Table of gap between filled and empty levels, substitution energy, change in volume per atom and distance to the site's neighbours for ruthenium-doped crystals

Listed below are the gap between filled and empty levels, substitution energy, change in volume per atom and distance to the site's neighbours of 15 ruthenium-doped crystals. All values were obtained from PBEsol calculations in the unnamed plane-wave code.

| crystal | crystal structure | defect | gap between filled and empty levels (eV) | substitution energy (eV) | change in volume (%) | mean distance to neighbours (Å) |
|---|---|---|---|---|---|---|
| Ta2O5 | Cmmm | Ru-doped, cell of 28 atoms | 0.22 | 7.849 | -1.077 | 1.94 |
| YTaO4 | P2/c | Ru-doped, cell of 24 atoms | 0.45 | 7.837 | -0.103 | 1.97 |
| LaNbO4 | I4_1/a | Ru-doped, cell of 48 atoms | 0.02 | 7.831 | 0.039 | 1.83 |
| TaNbO5 | Amm2 | Ru-doped, +2.4% biaxial strain in the (001) plane, cell of 28 atoms | 0.00 | 7.827 | -0.815 | 1.95 |
| MgTa2O6 | P4_2/mnm | Ru-doped, cell of 36 atoms | 0.62 | 7.473 | -0.789 | 1.95 |
| MgTiTa2O8 | P2 | Ru-doped, cell of 24 atoms | 0.44 | 7.431 | -1.047 | 1.95 |
| KNbO3 | Amm2 | Ru-doped, cell of 40 atoms | 0.53 | 6.917 | -1.656 | 1.97 |
| BaSr2Ti3O9 | P-3m1 | Ru-doped, cell of 30 atoms | 0.00 | 6.694 | -0.097 | 1.96 |
| GaN | zinc blende | Ru-doped, cell of 32 atoms | 0.00 | 4.750 | 0.960 | 1.99 |
| ZnS | P6_3mc | Ru-doped, cell of 32 atoms | 0.00 | 3.467 | -0.163 | 2.30 |
| ZnTe | zinc blende | Ru-doped, cell of 32 atoms | 0.00 | 3.080 | -0.435 | 2.57 |
| PbSe | rock salt | Ru-doped, cell of 54 atoms | 0.06 | 2.720 | -2.069 | 2.56 |
| Cu2ZnSnS4 | I-42m | Ru-doped, cell of 40 atoms | 0.00 | 2.401 | 0.089 | 2.23 |
| InAs | zinc blende | Ru-doped, cell of 32 atoms | 0.00 | 2.000 | -1.573 | 2.36 |
| InP | wurtzite | Ru-doped, cell of 48 atoms | 0.00 | 1.633 | -1.264 | 2.26 |

The highest substitution energy in the table is found for Ru-doped Ta2O5, with 7.849 eV. The lowest substitution energy is that of Ru-doped InP, with 1.633 eV. The distance to the site's neighbours tends to decrease as the substitution energy increases: crystals whose substitution energy is higher mostly have a smaller distance to the site's neighbours. Ru-doped ZnTe and Ru-doped InP do not follow this trend. Ru-doped ZnTe has the higher substitution energy (3.080 eV against 1.633 eV), but its distance to the site's neighbours is larger (2.57 Å against 2.26 Å). Grouping the table by whether the crystals contain oxygen gives a mean substitution energy of 7.482 eV for those 8 crystals and 2.864 eV for the others.